Crystals that contain sulfur: densities of states near the Fermi level

I ran LDA calculations in PySCF for 8 crystals that contain sulfur, and the table collects their densities of states near the Fermi level. The crystal structures were relaxed with PBE+D3(BJ) before these calculations. The mean atomic mass column comes from the chemical formula alone.

```
crystal           mean atomic mass (u)  DOS within 0.2 eV of the Fermi level (states/eV per atom)
RuS2 (P6_3/mmc)                   55.1                                                      0.962
HfNbS4 (P2/m)                     66.6                                                      0.379
NbSeS (P6_3mc)                    68.0                                                      0.892
TaS2 (fluorite)                   81.7                                                      1.202
TaMoSe2S2 (Cm)                    83.2                                                      0.480
TaWSeS3 (P3m1)                    90.0                                                      0.395
TaBiSe2S2 (Cm)                   102.0                                                      0.273
Pt2TeSe2S (P3m1)                 118.0                                                      0.260
```

Sorting by density of states near the Fermi level puts the crystals roughly, but not exactly, in order of falling mean atomic mass. TaS2 does not fit the trend. Compared with HfNbS4, its density of states near the Fermi level is higher (1.202 states/eV per atom against 0.379 states/eV per atom), while its mean atomic mass is higher (81.7 u against 66.6 u). Density of states near the Fermi level ranges from 0.260 states/eV per atom for Pt2TeSe2S up to 1.202 states/eV per atom for TaS2. The 5 crystals that contain selenium have a mean density of states near the Fermi level of 0.460 states/eV per atom. The others average 0.848 states/eV per atom.